**Lattice parameter a and elastic constant C13 for crystals of space group R3m**

For 10 crystals of space group R3m, the lattice parameter a and elastic constant C13 were calculated with PW91 in SIESTA 5.4.2. The values are given below.

| crystal | a (Å) | C13 (GPa) |
|---|---|---|
| TiWCN | 3.061 | 191.6 |
| AlInO3 | 3.294 | 116.5 |
| ZnGeN2 | 3.240 | 72.4 |
| MgSnN2 | 3.469 | 51.6 |
| MgGeN2 | 3.263 | 48.6 |
| GaBP2 | 3.570 | 43.2 |
| Hg2SeS | 4.335 | 39.0 |
| Cd2SeS | 4.286 | 36.2 |
| Mg2SeS | 4.159 | 32.5 |
| In2SbP | 4.470 | 25.8 |

Of all entries, the elastic constant C13 is highest for TiWCN, at 191.6 GPa, and lowest for In2SbP, at 25.8 GPa. A larger lattice parameter a tends to go with a lower elastic constant C13, though not in every case. An exception is Hg2SeS: its lattice parameter a is larger than that of Mg2SeS (4.335 Å against 4.159 Å), yet its elastic constant C13 is higher (39.0 GPa against 32.5 GPa). AlInO3 (lattice parameter a 3.294 Å, elastic constant C13 116.5 GPa) and MgGeN2 (lattice parameter a 3.263 Å, elastic constant C13 48.6 GPa) match in the one property but not in the other.